For 10 crystals that contain molybdenum, the elastic constant C44, mean nearest-neighbour distance and maximum zone-centre phonon frequency without LO shift listed in the table are results of calculations carried out with the unnamed plane-wave code at the PBE+D3(BJ) level.

```
crystal             C44 (GPa)  mean nearest-neighbour distance (Å)  max. phonon at Γ, no LO shift (cm⁻¹)
MoPI (P6_3mc)            44.8                               2.5481                                   392
ReMo3S8 (P-6m2)          23.1                               2.3984                                   467
V2Mo2O11 (R-3m)          23.1                               1.7736                                   992
Mo4Te3Se3S2 (P3m1)       22.6                               2.5387                                   416
Nb2Mo2O11 (R-3m)         21.0                               1.8117                                  1001
TaMoSe4 (P-6m2)          19.5                               2.5606                                   335
TaMoS4 (P-6m2)           13.4                               2.4332                                   447
TiMoS4 (P-6m2)           11.3                               2.4091                                   445
WMoO4 (P-3m1)            10.0                               2.0390                                   726
HfMoS4 (P-6m2)            9.2                               2.4762                                   428
```

Of the crystals in the table, MoPI has the highest elastic constant C44, at 44.8 GPa, while HfMoS4 has the lowest, at 9.2 GPa. Within this table, the elastic constant C44 and the maximum zone-centre phonon frequency without LO shift show no clear relation to each other.